### Table of maximum atomic spin moment, outward shift of the neighbours and defect formation energy for point defects in crystals that contain indium

We calculated maximum atomic spin moment, outward shift of the neighbours and defect formation energy for 8 point defects in crystals that contain indium. The method was PBEsol. The program was the unnamed code. The results are listed below.

```
crystal     crystal structure                                                                       defect  max. spin moment of an atom (μB)  mean outward shift of neighbours (Å)  defect formation energy (eV)
Cr4InAgSe8              F-43m                         Se vacancy (next to 3 Cr and 1 In), cell of 27 atoms                               2.8                                  -0.2                           2.2
ScInCu2O4               P-3m1  Cu-on-In antisite, −1% biaxial strain in the (0001) plane, cell of 32 atoms                               0.8                                  -0.1                           2.8
ScInN2                   P3m1         Sc vacancy, −2% biaxial strain in the (0001) plane, cell of 35 atoms                               0.5                                   0.2                          10.3
In2HgTe4                  I-4                                   In vacancy (site 1 of 2), cell of 34 atoms                               0.1                                  -0.7                           2.5
Sc2AlInO6                  R3                                                 In vacancy, cell of 39 atoms                               0.5                                   0.2                           7.8
GaInO3                     Cm                                   In vacancy (4-fold site), cell of 29 atoms                               0.7                                   0.1                           7.9
GaIn5Se6                    –                     Ga-on-Se antisite (site 5 of 6), sheet, cell of 36 atoms                               0.1                                   0.2                           3.1
Al2GaInN4               P-42m                                                 In vacancy, cell of 63 atoms                               0.5                                   0.0                           6.0
```

The outward shifts of the neighbours mostly follow the defect formation energies. A crystal with a higher defect formation energy usually has a larger outward shift of the neighbours. The In vacancy in GaInO3 and the Ga-on-Se antisite in GaIn5Se6 run against this tendency. The defect formation energy of the In vacancy in GaInO3 is higher, at 7.9 eV against 3.1 eV. Yet its outward shift of the neighbours is smaller, at 0.1 Å against 0.2 Å.

Only neutral defects are included. The reservoir for exchanged atoms is the pure elements.